Here we give calculated substitution energy, change in volume per atom and distance to the site's neighbours for 7 point defects in crystals that contain yttrium. All values come from SevenNet-l3i5 runs in SevenNet.

| crystal | crystal structure | defect | substitution energy (eV) | change in volume (%) | mean distance to neighbours (Å) |
|---|---|---|---|---|---|
| LaYAl2O6 | R32 | Hf-doped, cell of 40 atoms | 2.6 | -2.1 | 2.18 |
| LaY2N3 | P-3m1 | S-doped, cell of 24 atoms | -0.7 | 3.3 | 2.71 |
| YPtBi | half-Heusler | Co-doped, cell of 24 atoms | 1.7 | -1.7 | 2.85 |
| YGaO3 | Pnma | S-doped, cell of 40 atoms | 3.9 | 2.9 | 2.42 |
| YBiO4 | I4_1/amd | Pb-doped, cell of 24 atoms | 6.8 | -0.4 | 2.40 |
| YScAlInO6 | R3 | Sn-doped, cell of 40 atoms | 4.4 | 3.1 | 2.10 |
| YSi2 | I4_1/amd | Sb-doped, cell of 54 atoms | 0.4 | 1.5 | 2.69 |

As the distance to the site's neighbours rises, the substitution energy mostly drops, though not in every case. Despite a distance to the site's neighbours of 2.85 Å, larger than the 2.71 Å of S-doped LaY2N3, Co-doped YPtBi has a substitution energy of 1.7 eV, which is higher than the -0.7 eV of S-doped LaY2N3.